For 12 crystals of 5 elements we calculated effective hole mass and band gap with WC, using GPAW, and collected the results in the table. Structural relaxation was done beforehand, with PBEsol. The mean atomic mass needs no calculation, since the formula already fixes it.

```
crystal,structure,hole mass (mₑ),mean atomic mass (u),band gap (eV)
YScTaNbO8,P2,2.194,44.64,3.656
ScZnAlSnN4,Pm,0.436,39.01,0.784
HfSiGeSnO8,Imm2,1.529,43.83,1.956
Mg2Cd2Te2SeS,Pmm2,0.297,79.96,1.091
Li4Ti2SiGeO10,P-4m2,1.513,21.34,3.469
HfSiGePbO8,Imm2,1.641,51.20,0.765
GaInP2N4O2,P1,1.767,33.45,3.083
MgHfZnSnO6,R3,2.690,48.29,3.091
Mg3HgTe2SeS,P3m1,0.196,79.97,0.415
Li4Ti2SiSnO10,P-4m2,1.589,23.90,3.261
ScAlGaIn3N6,Cm,0.393,47.51,0.928
BaSrC4S4N4,C2,1.979,32.66,3.700
```

Crystals with a larger band gap mostly have a larger effective hole mass as well. An exception appears with Mg2Cd2Te2SeS (band gap 1.091 eV, effective hole mass 0.297 mₑ) and HfSiGePbO8 (band gap 0.765 eV, effective hole mass 1.641 mₑ): the crystal with the larger band gap, Mg2Cd2Te2SeS, has the smaller effective hole mass.